The table below contains 13 films with (11-20) faces, together with their ionisation energy, band gap and electron affinity as calculated in GPAW with PBEsol. The geometries used here come from a relaxation carried out beforehand with LDA.

| crystal | crystal structure | film | ionisation energy (eV) | band gap (eV) | electron affinity (eV) |
|---|---|---|---|---|---|
| LiZnSb(11-20) | P6_3mc | 6.5 Å | 4.4 | 0.277 | 4.2 |
| InCuPI(11-20) | R3m | 6.2 Å | 4.8 | 0.732 | 4.1 |
| GaAlP2(11-20) | P3m1 | 7.6 Å | 5.7 | 1.756 | 4.0 |
| GaInAsN(11-20) | R3m | 7.1 Å | 4.5 | 0.225 | 4.2 |
| Cd2TeS(11-20) | P3m1 | 4.3 Å | 5.8 | 2.331 | 3.4 |
| CsICl2(11-20) | R-3m | 15.0 Å | 5.7 | 2.062 | 3.6 |
| GaInN2(11-20) | P3m1 | 6.6 Å | 5.5 | 0.994 | 4.5 |
| AlInSbP(11-20) | R3m | 8.4 Å | 4.9 | 0.916 | 3.9 |
| Cd2TeSe(11-20) | P3m1 | 11.0 Å | 5.4 | 1.307 | 4.1 |
| Ga2AsP(11-20) | R3m | 9.7 Å | 5.1 | 0.720 | 4.4 |
| LiGaO2(11-20) | R-3m | 4.3 Å | 5.4 | 2.107 | 3.3 |
| Al2GaP3(11-20) | P3m1 | 9.6 Å | 5.5 | 0.901 | 4.6 |
| MnCdTe2(11-20) | P-3m1 | 4.1 Å | 5.0 | 0.464 | 4.5 |

The table shows a tendency for the band gap to be larger in crystals whose ionisation energy is higher. An exception is found in GaAlP2(11-20) and LiGaO2(11-20): although the ionisation energy of GaAlP2(11-20) is higher (5.7 eV against 5.4 eV), its band gap is smaller than that of LiGaO2(11-20) (1.756 eV against 2.107 eV).

A further exception is Ga2AsP(11-20). Its ionisation energy of 5.1 eV is higher than the 4.9 eV of AlInSbP(11-20), yet its band gap, 0.720 eV, is smaller than that of AlInSbP(11-20) (0.916 eV). Among these crystals, the ionisation energy of Cd2TeS(11-20) is the highest, at 5.8 eV. That of LiZnSb(11-20) is the lowest, at 4.4 eV.